The table below lists the minimum optical phonon frequency, elastic constant C12, elastic constant C11 and elastic constant C13 of 9 crystals that contain nickel, all calculated with MACE-MPA-0 in MACE.

| crystal | structure | min. optical phonon at Γ (cm⁻¹) | C12 (GPa) | C11 (GPa) | C13 (GPa) |
|---|---|---|---|---|---|
| NiAuSn | I4/mmm | 55.9 | 62 | 123 | 80.5 |
| SmNiPtSi2 | I4mm | 97.0 | 70 | 184 | 95.9 |
| Co3Ni4Cu3 | P4mm | 62.4 | 75 | 313 | 139.0 |
| Ni3Cu3Sb2 | P-4m2 | 69.8 | 103 | 185 | 102.5 |
| Al5Ni2IrRu2 | P4mm | 71.6 | 133 | 314 | 130.8 |
| Fe3Co4Ni5 | P4/mmm | 101.9 | 160 | 241 | 149.4 |
| NiPdSi | P3m1 | 109.3 | 161 | 244 | 119.0 |
| Co3Ni3Ru2 | P4mm | 120.7 | 162 | 319 | 168.7 |
| Co3NiRu4 | P4/mmm | 104.6 | 300 | 200 | 248.9 |

The minimum optical phonon frequency and the elastic constant C12 tend to rise together: a higher minimum optical phonon frequency mostly goes with a higher elastic constant C12. One case running against this is SmNiPtSi2, whose minimum optical phonon frequency (97.0 cm⁻¹) exceeds that of Ni3Cu3Sb2 (69.8 cm⁻¹) while its elastic constant C12 (70 GPa) is lower than that of Ni3Cu3Sb2 (103 GPa). Of the crystals listed, Co3Ni3Ru2 has the highest minimum optical phonon frequency (120.7 cm⁻¹) and NiAuSn the lowest (55.9 cm⁻¹).